The following table contains the bulk modulus, mean nearest-neighbour distance, elastic constant C44 and density of 7 crystals of space group Pm-3m. These values were obtained by calculation with PBE+rVV10L, run in VASP.

| crystal | bulk modulus (GPa) | mean nearest-neighbour distance (Å) | C44 (GPa) | density (g/cm³) |
|---|---|---|---|---|
| Sc3GaSi | 60.59 | 2.681 | 23.05 | 3.18 |
| Sc3GaGe | 59.53 | 2.706 | 20.35 | 3.69 |
| Sc3GaC | 103.39 | 2.420 | 80.36 | 4.03 |
| Ge | 71.84 | 2.708 | 10.67 | 6.07 |
| As | 83.66 | 2.721 | 23.35 | 6.18 |
| Ti3InN4 | 245.11 | 2.187 | 131.68 | 6.24 |
| Bi | 49.72 | 3.256 | 4.53 | 10.05 |

A higher bulk modulus was usually found in the crystals whose elastic constant C44 was higher. Compared with Ge, Sc3GaSi had a higher elastic constant C44, 23.05 GPa against 10.67 GPa, and yet a lower bulk modulus, 60.59 GPa against 71.84 GPa, contrary to the tendency.